Computed ionisation energy and band gap for films with (110) faces

Below are 17 films with (110) faces, each with its ionisation energy and band gap as calculated with PBE0@PBE in GPAW. All calculations use structures relaxed beforehand with r2SCAN.

\begin{tabular}{lrrrr}
\hline
crystal & crystal structure & film & ionisation energy (eV) & band gap (eV) \\
\hline
MgTe(110) & rock salt & 16.7 Å & 5.592 & 1.83 \\
PbTe(110) & rock salt & 13.7 Å & 5.384 & 1.92 \\
SiGe(110) & zinc blende & 7.8 Å, H-capped & 5.225 & 2.49 \\
HfSnS4(110) & Imma & 7.7 Å & 7.166 & 2.50 \\
CdSe(110) & zinc blende & 10.8 Å & 6.613 & 2.69 \\
CaSe(110) & rock salt & 6.2 Å & 4.975 & 2.89 \\
Rb2Se(110) & antifluorite & 17.2 Å & 4.422 & 3.10 \\
SrSe(110) & rock salt & 8.8 Å & 5.212 & 3.47 \\
SnC(110) & zinc blende & 7.1 Å, H-capped & 5.374 & 3.58 \\
AgGaS2(110) & I-42d & 8.0 Å & 7.219 & 3.63 \\
Ba2YTaO6(110) & Fm-3m & 6.0 Å & 6.518 & 4.32 \\
MgO(110) & rock salt & 6.0 Å & 6.446 & 4.37 \\
BN(110) & zinc blende & 5.1 Å & 7.767 & 4.74 \\
RbBr(110) & rock salt & 12.4 Å & 6.708 & 5.58 \\
Li2SiO3(110) & Cmc2\_1 & 9.3 Å & 7.395 & 6.53 \\
SiO2(110) & I-42d & 5.3 Å & 9.143 & 6.81 \\
SiGeO4(110) & C222\_1 & 15.0 Å & 9.999 & 7.03 \\
\hline
\end{tabular}

Crystals with a larger band gap mostly have a higher ionisation energy as well. Rb2Se(110) departs from this tendency: its band gap is larger than that of MgTe(110) (3.10 eV against 1.83 eV), yet its ionisation energy is lower (4.422 eV against 5.592 eV). Likewise, SnC(110) reaches a larger band gap than HfSnS4(110), 3.58 eV compared with 2.50 eV, while its ionisation energy is lower, with 5.374 eV for SnC(110) and 7.166 eV for HfSnS4(110). Among the 5 crystals that contain oxygen, the mean band gap is 5.81 eV, against 3.20 eV for all other entries. SiGeO4(110) has the largest band gap in the table, at 7.03 eV, and MgTe(110) the smallest, at 1.83 eV.